## Point defects in crystals that contain cobalt: maximum atomic spin moment and density of states near the Fermi level

This table gathers the maximum atomic spin moment and density of states near the Fermi level of 10 point defects in crystals that contain cobalt, all computed at the PBE level with VASP 6.6.1.

| crystal | crystal structure | defect | max. spin moment of an atom (μB) | DOS within 0.4 eV of the Fermi level (states/eV per atom) |
|---|---|---|---|---|
| NbCo2 | cubic Laves | Co-on-Nb antisite, cell of 24 atoms | 1.289 | 1.53 |
| CoNiSi4 | R-3m | Co-on-Si antisite (next to 4 Ni), cell of 48 atoms | 1.211 | 0.32 |
| CoTe2 | Pnnm | Zn-doped, cell of 24 atoms | 0.002 | 0.69 |
| VCo2Sn | Heusler | 25% Al | 1.517 | 0.80 |
| YCo3B2 | P6/mmm | Co-on-B antisite, cell of 36 atoms | 1.457 | 0.70 |
| Co2NiIr | P3m1 | 25% Li | 1.719 | 1.12 |
| TiAl5CoMo | P4/mmm | Co-on-Al antisite (next to 8 Al and 4 Mo), cell of 32 atoms | 1.598 | 0.84 |
| CoNiO2 | R-3m | Fe-doped, cell of 28 atoms | 3.672 | 0.72 |
| Al6CoIr5 | Cmmm | Ir vacancy (site 2 of 3), cell of 35 atoms | 0.369 | 0.29 |
| FeCo3S8 | R-3 | Se-doped, cell of 24 atoms | 0.887 | 0.43 |

The density of states near the Fermi level ranges from 0.29 states/eV per atom for the Ir vacancy in Al6CoIr5 to 1.53 states/eV per atom for the Co-on-Nb antisite in NbCo2. Crystals with a larger maximum atomic spin moment tend, on the whole, to have a higher density of states near the Fermi level as well. The tendency does not hold everywhere. For Fe-doped CoNiO2, the maximum atomic spin moment is 3.672 μB, above the 1.289 μB of the Co-on-Nb antisite in NbCo2, but the density of states near the Fermi level of Fe-doped CoNiO2, 0.72 states/eV per atom, is lower than that of the Co-on-Nb antisite in NbCo2, 1.53 states/eV per atom. Also at odds with the trend are the Co-on-Si antisite in CoNiSi4 and Zn-doped CoTe2. The maximum atomic spin moment of the Co-on-Si antisite in CoNiSi4, 1.211 μB, is larger than that of Zn-doped CoTe2, 0.002 μB, whereas the density of states near the Fermi level of the Co-on-Si antisite in CoNiSi4, 0.32 states/eV per atom, is lower than the 0.69 states/eV per atom found for Zn-doped CoTe2.